Below you will find 17 point defects in crystals that contain chromium, together with their distance to the site's neighbours and change in volume per atom. These numbers were calculated using GPAW and PBEsol.

```
crystal,crystal structure,defect,mean distance to neighbours (Å),change in volume (%)
CrCuSnS4,Imma,"Ga-doped, cell of 28 atoms",2.45,-1.81
Cr2Al,I4/mmm,20% Si,2.68,-1.89
CrCuSe2,R3m,14.3% Co,2.37,-0.38
Cr2Se3,R-3,25% Co,2.42,-7.57
NaCrSe2,R-3m,14.3% Pt,2.54,0.84
TiCrB4,P6/mmm,6.25% C,1.68,-0.38
Cr2CdS4,spinel,25% Pt,2.42,0.43
TiCrCN,R3m,"25% W, +2% biaxial strain in the (0001) plane",2.13,0.63
Cr3Ga,Pm-3n,12.5% Ge,2.54,-0.13
Cr3MoB4,Amm2,11.1% W,2.28,2.17
Cr2AlC,P6_3/mmc,"In-doped, cell of 32 atoms",2.77,1.56
CrB4,Immm,16.7% V,2.17,1.00
Cr3Si,Pm-3n,"Co-doped, cell of 32 atoms",2.60,-0.18
NbCr2,cubic Laves,12.5% Ta,2.88,-0.05
Cr,bcc,6.25% Ti,2.49,1.94
CrMoN2,P6_3/mmc,25% Ti,2.12,-0.60
LaCrGe3,P6_3/mmc,25% Sr,3.15,0.66
```

There is no clear link between the distance to the site's neighbours and the change in volume per atom among these crystals. The distance to the site's neighbours ranges from 1.68 Å for TiCrB4 with 6.25% C up to 3.15 Å for LaCrGe3 with 25% Sr. Ga-doped CrCuSnS4 and Cr2Se3 with 25% Co have nearly the same distance to the site's neighbours (2.45 Å and 2.42 Å), but their change in volume per atom differs clearly: −1.81 % against −7.57 %.